**Computed volume per atom, lattice parameter c and formation energy for a set of crystals of space group P31m**

Listed below are 8 crystals of space group P31m together with their volume per atom, lattice parameter c and formation energy, as calculated with LDA in the unnamed code.

```
crystal      volume per atom (Å³)  c (Å)  formation energy (eV/atom)
HfWCN                       10.79   5.72                      -0.807
Hf3W3C5N                    11.01   5.70                      -0.400
MgZn3Be2Se6                 20.27   6.29                      -0.793
Mg2Zn3CdSe6                 23.66   6.69                      -0.813
MgZn3Cd2Se6                 23.94   6.73                      -0.695
MgZn3Hg2Se6                 24.12   6.77                      -0.572
MgZn3Sn2Se6                 25.91   7.56                      -0.507
MgZn3Pb2Se6                 26.40   7.45                      -0.539
```

Crystals with a larger lattice parameter c mostly show a larger volume per atom too, even if a few do not follow this pattern. The tendency breaks down for HfWCN and Hf3W3C5N: HfWCN has the larger lattice parameter c of the two (5.72 Å against 5.70 Å), yet its volume per atom (10.79 Å³) is smaller than that of Hf3W3C5N (11.01 Å³). In this set, no crystal exceeds MgZn3Sn2Se6 in lattice parameter c (7.56 Å), and none falls below Hf3W3C5N (5.70 Å).